### Surface energy and band gap for a set of films that contain phosphorus

For 17 films that contain phosphorus, the surface energy and band gap given here were calculated with r2SCAN, using GPAW.

| crystal | crystal structure | film | surface energy (J/m²) | band gap (eV) |
|---|---|---|---|---|
| NbP(110) | I4_1md | 7.1 Å | 2.27 | 0.00 |
| CoP(100) | Pnma | 7.5 Å | 2.23 | 0.00 |
| TaNbP2(010) | Pc | 4.7 Å | 2.12 | 0.00 |
| NbAsP(100) | C2/m | 4.0 Å | 1.92 | 0.00 |
| LuCoCuP2(100) | I-4m2 | 5.6 Å | 1.59 | 0.00 |
| TaAsP(100) | C2/m | 8.0 Å | 1.46 | 0.00 |
| AlP(110) | zinc blende | 13.5 Å | 1.04 | 1.43 |
| Al5AsP4(100) | Imm2 | 7.8 Å | 0.99 | 1.75 |
| Al4InSb4P(100) | I-4 | 4.8 Å | 0.98 | 0.00 |
| SrPd2P2(100) | I4/mmm | 4.2 Å | 0.85 | 0.00 |
| Na3P(10-10) | P6_3/mmc | 8.5 Å | 0.85 | 0.00 |
| Al3AsPN(010) | Imm2 | 7.4 Å | 0.82 | 1.12 |
| In3AsPN(010) | Cm | 8.1 Å | 0.65 | 1.08 |
| Sr3P4(010) | Fdd2 | 4.3 Å | 0.61 | 1.63 |
| B2PN(11-20) | R3m | 7.2 Å | 0.54 | 0.53 |
| Mg2PCl(11-20) | P-6m2 | 13.4 Å | 0.33 | 2.00 |
| Ag3PS4(100) | Pmn2_1 | 15.1 Å | 0.32 | 1.98 |

For most pairs of crystals in the table, the one with the higher surface energy has the smaller band gap. The tendency does not hold for Al5AsP4(100) and B2PN(11-20). With a surface energy of 0.99 J/m², Al5AsP4(100) exceeds B2PN(11-20) (0.54 J/m²) in this respect, but its band gap of 1.75 eV is larger than that of B2PN(11-20), which is 0.53 eV. The same departure is seen for AlP(110) relative to SrPd2P2(100): with 1.04 J/m² against 0.85 J/m², AlP(110) has the higher surface energy, and yet its band gap (1.43 eV) is larger than that of SrPd2P2(100) (0.00 eV). The 3 crystals that contain niobium have a mean surface energy of 2.10 J/m², against 0.95 J/m² for the remaining entries. The surface energy ranges from 0.32 J/m² for Ag3PS4(100) to 2.27 J/m² for NbP(110). For Al5AsP4(100) and Al4InSb4P(100) the surface energy is nearly identical (0.99 J/m² and 0.98 J/m²), while the band gap differs noticeably (1.75 eV and 0.00 eV).